Band gaps for a set of crystals of space group I-42m that contain oxygen

The band gaps shown below were computed for 9 crystals of space group I-42m that contain oxygen using revTPSS in VASP 6.6.1. The geometries were taken from an earlier relaxation with r2SCAN. Note that the mean atomic mass is determined by the composition, not by the calculations.

```
crystal    band gap (eV)  mean atomic mass (u)
ZrNb2GeO8           0.00                 39.80
BaNbAl2O6           0.00                 38.02
ZrTi2GeO8           2.84                 32.30
BaZr2PbO6           3.34                 62.30
CaZr2PbO6           3.35                 52.57
SrZr2PbO6           3.41                 57.33
Zr2HfTiO8           3.59                 44.73
ZrHf2GeO8           4.42                 54.07
ZrHf3O8             4.56                 62.89
```

In most cases, a crystal with a higher mean atomic mass than another also has a larger band gap. An example of an exception is provided by BaZr2PbO6 and Zr2HfTiO8. The mean atomic mass is higher for BaZr2PbO6 (62.30 u) than for Zr2HfTiO8 (44.73 u), but the band gap is smaller for BaZr2PbO6, at 3.34 eV against 3.59 eV. For the 3 entries that contain hafnium, the mean band gap comes to 4.19 eV. The other entries average 2.16 eV.